# The formation energy, density and density of states near the Fermi level of crystals of three elements compared

Here we look at 11 crystals of three elements. Their formation energy, density and density of states near the Fermi level, given in the table, come from calculations with r2SCAN carried out in the unnamed plane-wave code.

| crystal | formation energy (eV/atom) | density (g/cm³) | DOS within 0.2 eV of the Fermi level (states/eV per atom) |
|---|---|---|---|
| YIr2Si2 (I4/mmm) | -1.181 | 10.726 | 0.309 |
| ZrHfC2 (P4/nmm) | -1.100 | 9.540 | 0.126 |
| Zr2AsN (P4/mmm) | -1.030 | 6.831 | 0.426 |
| Al3PtRu2 (Cmmm) | -0.953 | 9.823 | 0.218 |
| TiVGe (P4/nmm) | -0.639 | 6.347 | 0.527 |
| CdPbS2 (P4/mmm) | -0.636 | 6.767 | 0.104 |
| Al2CoCu (Cmme) | -0.364 | 6.034 | 0.104 |
| AlInTe2 (R-3m) | -0.351 | 5.742 | 0.161 |
| MgAl2Cu (Cmcm) | -0.195 | 3.630 | 0.265 |
| In2AsP (R-3m) | -0.127 | 6.380 | 0.512 |
| In2PN (R3m) | -0.037 | 5.593 | 0.095 |

There is a general tendency for the formation energy to be lower in crystals whose density is higher, even if not every pair follows it. One exception is In2AsP compared with Al2CoCu. Its density of 6.380 g/cm³ exceeds the 6.034 g/cm³ of Al2CoCu, while its formation energy of -0.127 eV/atom is higher than the -0.364 eV/atom of Al2CoCu.

The density ranges from 3.630 g/cm³ for MgAl2Cu up to 10.726 g/cm³ for YIr2Si2. A similar density does not guarantee a similar formation energy. For TiVGe and In2AsP the density is 6.347 g/cm³ and 6.380 g/cm³, but the formation energy is -0.639 eV/atom and -0.127 eV/atom.